The following table gives calculated values of ionisation energy, band gap and electron affinity for 12 films with (110) faces that contain oxygen. All values were obtained with HSE06@PBE in GPAW. These calculations start from structures that had already been relaxed with PBEsol.

| crystal | crystal structure | film | ionisation energy (eV) | band gap (eV) | electron affinity (eV) |
|---|---|---|---|---|---|
| LaSO(110) | Cmce | 10.7 Å | 4.061 | 2.82 | 1.24 |
| Ba2YNbO6(110) | Fm-3m | 11.9 Å | 6.387 | 3.96 | 2.43 |
| ZrO2(110) | – | 7 Å, Zr at the surface | 7.115 | 5.21 | 1.90 |
| AlGaO3(110) | C2/m | 11.6 Å | 7.241 | 3.72 | 3.52 |
| Y2Si2O7(110) | C2/m | 5.4 Å | 7.460 | 5.45 | 2.01 |
| Cd2As2O7(110) | C2/m | 16.4 Å | 8.506 | 3.52 | 4.99 |
| CaSO4(110) | F-43m | 12.0 Å | 8.664 | 6.55 | 2.11 |
| TaGaO4(110) | I4_1/amd | 6.8 Å | 8.799 | 4.80 | 4.00 |
| SnO2(110) | rutile | 13.5 Å | 8.865 | 2.30 | 6.56 |
| Mg2As2O7(110) | C2/m | 10.2 Å | 9.069 | 5.42 | 3.65 |
| GeSnO4(110) | I4_1md | 4.6 Å | 9.518 | 3.67 | 5.85 |
| GeO2(110) | C222_1 | 4.4 Å | 9.658 | 5.35 | 4.31 |

The table shows a broad tendency for the ionisation energy to follow the electron affinity: where the electron affinity is larger, the ionisation energy is usually higher too. Cd2As2O7(110) departs from this trend. Its electron affinity is larger than that of Mg2As2O7(110) (4.99 eV against 3.65 eV), yet its ionisation energy is lower (8.506 eV against 9.069 eV). At the extremes of the table are SnO2(110), whose electron affinity of 6.56 eV is the largest electron affinity listed, and LaSO(110), whose electron affinity of 1.24 eV is the smallest electron affinity.